We tabulate the minimum direct gap, density and effective hole mass for 11 crystals that contain germanium. Every entry was calculated. The method is LDA, and the program is VASP.

| crystal | structure | minimum direct gap (eV) | density (g/cm³) | hole mass (mₑ) |
|---|---|---|---|---|
| HfSiGePbO8 | P-1 | 1.39 | 8.0 | 1.623 |
| TaAlGe2O6 | Fm-3m | 2.00 | 6.8 | 0.409 |
| HfSiGeSnO8 | I-4m2 | 2.46 | 6.7 | 2.090 |
| ZrGeO4 | R-3m | 2.00 | 6.4 | 0.967 |
| GeTeO4 | Cmmm | 1.69 | 6.3 | 0.554 |
| GeC | R3m | 3.26 | 5.9 | 0.457 |
| ZrGeO4 | Cmmm | 1.38 | 5.8 | 1.646 |
| ZrSi4GeN8 | R3m | 1.34 | 4.9 | 0.803 |
| Si5Ge3 | Cm | 0.72 | 3.6 | 0.147 |
| Si2Ge | Imma | 0.83 | 3.5 | 0.181 |
| Si7Ge | R3m | 1.28 | 2.8 | 0.202 |

Of all crystals here, HfSiGePbO8 has the highest density. Its value is 8.0 g/cm³. The lowest density is that of Si7Ge, at 2.8 g/cm³. The minimum direct gap mostly grows with the density. A few crystals may break this pattern. Compare HfSiGePbO8 with GeC. The density is higher for HfSiGePbO8, at 8.0 g/cm³ against 5.9 g/cm³. The minimum direct gap of HfSiGePbO8, 1.39 eV, is nevertheless smaller than that of GeC, 3.26 eV. A similar density does not mean a similar minimum direct gap. GeC and ZrGeO4 (Cmmm) show this. Their densities are 5.9 g/cm³ and 5.8 g/cm³, their minimum direct gaps 3.26 eV and 1.38 eV. 6 crystals contain oxygen. Their mean density is 6.7 g/cm³. The mean for the others is 4.1 g/cm³.